The table below lists the band gap, density and mean nearest-neighbour distance of 11 crystals that contain cadmium, as calculated with r2SCAN in VASP 6.6.1. The mean atomic mass in the table is not a calculated result but follows from the chemical formula.

| crystal | band gap (eV) | mean atomic mass (u) | density (g/cm³) | mean nearest-neighbour distance (Å) |
|---|---|---|---|---|
| Mg2ZnCdTeSO2 (Pm) | 0.2 | 52.3 | 4.6 | 2.15 |
| CdSi2 (R-3m) | 0.0 | 56.2 | 4.6 | 2.55 |
| Tl2CdCl4 (I4/mmm) | 3.4 | 94.7 | 5.2 | 2.73 |
| Mg2ZnCdSe4 (P4/mmm) | 0.0 | 67.8 | 5.4 | 2.75 |
| Zn7CdO8 (P3m1) | 0.6 | 43.6 | 5.8 | 1.98 |
| GaCd2AgO4 (Ama2) | 0.0 | 58.3 | 6.4 | 1.99 |
| Cd2Ge2Bi2AsP (P1) | 0.0 | 111.7 | 6.4 | 2.52 |
| CdSnSe2 (P4/mmm) | 0.0 | 97.3 | 6.5 | 2.92 |
| La2MgCdAg4 (P4/mmm) | 0.0 | 105.8 | 7.5 | 3.12 |
| Cd3SnO (Pm-3m) | 0.0 | 94.4 | 7.7 | 2.53 |
| CdPb3 (Cu3Au type) | 0.0 | 183.5 | 10.4 | 3.46 |

Of the crystals listed, CdPb3 has the largest mean nearest-neighbour distance, 3.46 Å, and Zn7CdO8 has the smallest mean nearest-neighbour distance, 1.98 Å. In general, the mean atomic mass is higher where the mean nearest-neighbour distance is larger. A counterexample is Mg2ZnCdSe4, whose mean nearest-neighbour distance (2.75 Å) is larger than that of Cd2Ge2Bi2AsP (2.52 Å) but whose mean atomic mass (67.8 u) is lower than the value for Cd2Ge2Bi2AsP (111.7 u).